Collected below are the volume per atom and formation energy of 11 crystals that contain aluminium, obtained from PET-OMAD-S calculations carried out with UPET. Strictly speaking, the mean atomic mass is not an outcome of the calculations but a consequence of the composition given by the formula.

| crystal | structure | volume per atom (Å³) | mean atomic mass (u) | formation energy (eV/atom) |
|---|---|---|---|---|
| AlGa4Sb5 | R3m | 28.64 | 91.47 | -0.1225 |
| AlIn2As2P | I-4m2 | 25.41 | 72.91 | -0.2702 |
| Zr2Al3Ga3 | P-4m2 | 16.68 | 59.07 | -0.5027 |
| Zr2AlN | P6_3/mmc | 16.07 | 55.86 | -1.2232 |
| Y6ScAlN8 | C2/m | 13.17 | 44.84 | -1.7376 |
| Al7Sn | P4/mmm | 17.51 | 38.45 | 0.0713 |
| YAl3N4 | Pmmm | 10.00 | 28.23 | -1.2501 |
| ScAlN2 | P2/m | 9.77 | 24.99 | -1.6474 |
| AlB5As2N4 | Cm | 12.03 | 23.91 | -0.4031 |
| ZrAl2B6 | R-3m | 9.20 | 23.34 | -0.3372 |
| LiAlSi | P4/nmm | 17.38 | 20.67 | -0.1574 |

The table shows a general tendency for the volume per atom to rise with the formation energy, even if individual crystals depart from it. A comparison of ZrAl2B6 with Y6ScAlN8 runs the other way. With -0.3372 eV/atom against -1.7376 eV/atom, the formation energy of ZrAl2B6 is higher, while its volume per atom, 9.20 Å³ against 13.17 Å³, is smaller. Of the crystals listed, 5 contain nitrogen. Their mean formation energy is -1.2523 eV/atom, against -0.2198 eV/atom for the remainder.